## Maximum atomic spin moment and band gap in a set of crystals of space group R-3m that contain fluorine

The following table contains calculated values: the maximum atomic spin moment and band gap of 9 crystals of space group R-3m that contain fluorine, obtained with r2SCAN in the unnamed plane-wave code.

```
crystal     max. spin moment of an atom (μB)  band gap (eV)
Cs2LiCoF6                              3.116          0.000
Cs2NaCoF6                              3.118          0.922
RePbF6                                 1.759          2.271
CaReF6                                 1.754          2.585
BaReF6                                 1.768          2.611
SrReF6                                 1.761          2.636
SrMnF6                                 2.565          3.356
BaSrMn2F12                             2.564          3.386
BaMnF6                                 2.568          3.420
```

Sorting the crystals by maximum atomic spin moment gives no recognizable order in the band gap. The band gap is largest for BaMnF6, at 3.420 eV, and smallest for Cs2LiCoF6, at 0.000 eV.